Project table of crystals of space group P6_3/mmc with minimum direct gap and bulk modulus

Below are calculated minimum direct gap and bulk modulus for 6 crystals of space group P6_3/mmc. The method throughout is r2SCAN, and the code is VASP.

| crystal | minimum direct gap (eV) | bulk modulus (GPa) |
|---|---|---|
| YN | 1.386 | 137.65 |
| KTaO2 | 1.508 | 162.73 |
| BaAgAs | 0.330 | 50.22 |
| SrGa2P2 | 0.840 | 68.49 |
| WN2 | 1.810 | 387.25 |
| GaN | 1.843 | 164.76 |

The minimum direct gap ranges from 0.330 eV for BaAgAs up to 1.843 eV for GaN. If you sort by bulk modulus, you will see the minimum direct gap climb along with it for most of the crystals, though not for every one. An exception to watch for is WN2. Its bulk modulus of 387.25 GPa is above the 164.76 GPa of GaN, and still its minimum direct gap (1.810 eV) is smaller than that of GaN (1.843 eV). The mean minimum direct gap is 1.680 eV among the 3 crystals that contain nitrogen and 0.893 eV among the rest.